Gathered in the table are 7 elemental crystals, together with their elastic constant C11, elastic constant C12, longitudinal speed of sound and transverse speed of sound as calculated with VASP 6.6.1 using AM05.

```
crystal       C11 (GPa)  C12 (GPa)  longitudinal speed of sound (km/s)  transverse speed of sound (km/s)
Ru (hcp)            645        201                               7.179                               4.2
Rh (fcc)            480        211                               6.502                               3.8
Pt (fcc)            364        256                               4.209                               1.8
Ti (P6/mmm)         205         84                               6.507                               3.7
Si (diamond)        157         61                               8.704                               5.2
Ge (diamond)        112         42                               4.968                               3.0
Ca (fcc)             23         15                               4.244                               2.3
```

Taken together, the entries show the longitudinal speed of sound growing with the transverse speed of sound in most cases, so that a higher transverse speed of sound mostly goes with a higher longitudinal speed of sound. A counterexample is provided by Rh, whose transverse speed of sound is higher than that of Ti (3.8 km/s against 3.7 km/s) while its longitudinal speed of sound is lower (6.502 km/s against 6.507 km/s).